**A look at bulk modulus and transverse speed of sound in crystals that contain nitrogen**

Collected below are 12 crystals that contain nitrogen and their bulk modulus and transverse speed of sound, each value the result of a PET-OMAD-S calculation in UPET. Not every crystal listed here is guaranteed to be makeable. Calculations of this kind cannot settle that, and some exist only on paper.

```
crystal,structure,bulk modulus (GPa),transverse speed of sound (km/s)
TaVN2,Pmm2,307.58,4.366
TaNb3C2N2,I4/mmm,304.24,3.979
TaNb3N4,Pmm2,299.60,4.331
TiGaN2,P4/mmm,263.10,4.962
HfTiN2,P4/nmm,247.42,3.845
YSc5N6,P2/m,193.50,5.682
HfSiGeN4,Pm,184.04,3.014
AlGaInN3,P3m1,164.43,3.723
YInN2,P4/nmm,159.88,3.795
Hf3Si3N8,P-6,150.63,2.793
Y2AlInN4,P3m1,124.39,2.435
Sn3N4,I-43d,96.46,2.513
```

TaVN2 tops the list for bulk modulus with 307.58 GPa, while Sn3N4 comes last with 96.46 GPa. Where the bulk modulus is higher, the transverse speed of sound is mostly higher too. The tendency has exceptions, among them TaNb3C2N2 and YSc5N6. Although the bulk modulus of TaNb3C2N2 is higher, at 304.24 GPa against 193.50 GPa, its transverse speed of sound is lower: 3.979 km/s against 5.682 km/s. HfSiGeN4 and YInN2 break the pattern too: HfSiGeN4 has the higher bulk modulus of the two (184.04 GPa against 159.88 GPa), yet its transverse speed of sound of 3.014 km/s is lower than the 3.795 km/s of YInN2. The 3 crystals that contain tantalum have a mean bulk modulus of 303.81 GPa, the others one of 175.98 GPa.